Calculated mean nearest-neighbour distance, formation energy and lattice parameter c of crystals of space group P4_2/mmc

For this report I calculated the mean nearest-neighbour distance, formation energy and lattice parameter c of 6 crystals of space group P4_2/mmc, using SCAN in VASP, and the results are gathered in the table below. The column for mean atomic mass follows from the formula alone and did not need any calculation.

| crystal | mean atomic mass (u) | mean nearest-neighbour distance (Å) | formation energy (eV/atom) | c (Å) |
|---|---|---|---|---|
| PtS | 113.6 | 2.2995 | -0.5947 | 6.0472 |
| PdS | 69.2 | 2.3204 | -0.5059 | 6.1240 |
| PtO | 105.5 | 2.0392 | -0.4289 | 5.2891 |
| PtTe | 161.3 | 2.5753 | -0.3982 | 6.6900 |
| PtSe | 137.0 | 2.4150 | -0.3975 | 6.3551 |
| SnS | 75.4 | 2.6824 | -0.1203 | 7.8482 |

Broadly speaking, the mean nearest-neighbour distance and the formation energy rise together, though there are some exceptions. One exception concerns PtS and PtO. The mean nearest-neighbour distance is larger for PtS (2.2995 Å) than for PtO (2.0392 Å), while the formation energy of PtS, at -0.5947 eV/atom, is lower than that of PtO, at -0.4289 eV/atom.